**Calculated gap between filled and empty levels, substitution energy and change in volume per atom for point defects in crystals that contain barium**

The table lists gap between filled and empty levels, substitution energy and change in volume per atom for 10 point defects in crystals that contain barium, all calculated with r2SCAN in VASP.

| crystal | crystal structure | defect | gap between filled and empty levels (eV) | substitution energy (eV) | change in volume (%) |
|---|---|---|---|---|---|
| Ba2SrSn3O9 | P-3m1 | Cl-doped, cell of 30 atoms | 0.0 | 3.351 | 6.2 |
| BaAl2Sb2O7 | R32 | Ga-doped, cell of 48 atoms | 3.7 | 3.253 | 0.6 |
| BaMg2P2 | P-3m1 | Ag-doped, cell of 30 atoms | 0.0 | 2.275 | -0.3 |
| BaScCuSe3 | Cmcm | I-doped, cell of 36 atoms | 0.0 | 1.758 | 2.1 |
| BaAg2SnS4 | I222 | Sb-doped, cell of 32 atoms | 0.0 | 1.736 | 0.5 |
| K3BaSe2Cl | P4/mmm | I-doped, cell of 28 atoms | 1.3 | 1.063 | 2.3 |
| BaZrO3 | cubic perovskite | Ca-doped, cell of 35 atoms | 3.8 | 0.880 | -0.7 |
| BaYAgTe3 | Cmcm | Sr-doped, cell of 36 atoms | 1.1 | 0.477 | -0.8 |
| BaSi2 | P4_332 | Sr-doped, cell of 24 atoms | 0.1 | 0.060 | -1.0 |
| BaScGeH | P-6m2 | La-doped, cell of 32 atoms | 0.0 | 0.020 | -2.2 |

For the 3 entries that contain oxygen, the mean gap between filled and empty levels comes to 2.5 eV, against 0.4 eV for the others. Sorting by substitution energy does not put the gap between filled and empty levels in any recognisable order. The defect energies are for neutral defects, with atoms exchanged with the pure elements.